Calculated distance to the site's neighbours and change in volume per atom of rhodium-doped crystals

For 9 rhodium-doped crystals, the distance to the site's neighbours and change in volume per atom were calculated with PBEsol using the unnamed plane-wave code, and the results are collected in the following table.

```
crystal  crystal structure                      defect  mean distance to neighbours (Å)  change in volume (%)
MoO3                P2_1/c  Rh-doped, cell of 32 atoms                            1.921                  -3.7
Au5Sn                  R32  Rh-doped, cell of 24 atoms                            2.862                  -2.2
WO3                 P4/ncc  Rh-doped, cell of 32 atoms                            1.880                  -1.4
BaSi2                 Pnma  Rh-doped, cell of 24 atoms                            2.461                  -0.5
NiSi2             fluorite  Rh-doped, cell of 48 atoms                            2.519                  -0.2
RuSi                 P2_13  Rh-doped, cell of 32 atoms                            2.686                   0.1
Cu                     fcc  Rh-doped, cell of 27 atoms                            2.549                   1.1
Si3N4               P6_3/m  Rh-doped, cell of 42 atoms                            1.950                   1.1
SiC                 P6_3mc  Rh-doped, cell of 32 atoms                            1.993                   1.4
```

Among all entries, the largest change in volume per atom is found for Rh-doped SiC and the smallest change in volume per atom for Rh-doped MoO3, with values of 1.4 % and -3.7 % respectively. Here the change in volume per atom varies without any evident dependence on the distance to the site's neighbours. Although the distance to the site's neighbours of Rh-doped MoO3 (1.921 Å) is close to that of Rh-doped Si3N4 (1.950 Å), the change in volume per atom is -3.7 % for the one and 1.1 % for the other. Taking the 5 crystals that contain silicon as one group, their mean change in volume per atom comes to 0.4 %, against -1.6 % for all other crystals in the table.